### Films that contain boron and their calculated work function and density of states near the Fermi level

For 11 films that contain boron, the work function and density of states near the Fermi level given in the table were obtained from LDA calculations performed with VASP 6.6.1. All calculations were carried out on structures that had been relaxed beforehand using PBE.

```
crystal         crystal structure                     film  work function (eV)  DOS within 0.2 eV of the Fermi level (states/eV per atom)
B7Sb2P5(110)                    –  11 Å, Sb at the surface                4.29                                                       0.16
FeBC(10-10)                P6_3mc                    9.4 Å                4.60                                                       0.63
Ni2B(100)                  I4/mcm                    9.9 Å                4.74                                                       0.71
Mo3B2(100)                 P4/mbm                   12.0 Å                4.74                                                       0.56
B4AsPN2(11-20)                R3m                    7.4 Å                4.89                                                       0.06
AlBAs2(110)                  C2/m                   10.5 Å                4.97                                                       0.33
Cr3Fe2B5(001)                   –   7 Å, Fe at the surface                5.15                                                       0.73
MoB4(110)                    Immm                    5.1 Å                5.21                                                       0.40
NiPdB(100)                 Pmn2_1                    7.7 Å                5.33                                                       0.52
NiB(001)                     Cmcm                    7.5 Å                5.42                                                       0.36
YB12(001)                   Fm-3m                    3.7 Å                6.02                                                       0.38
```

The work function ranges from 4.29 eV for B7Sb2P5(110) to 6.02 eV for YB12(001). Comparing the density of states near the Fermi level with the work function, we find no clear trend in this table.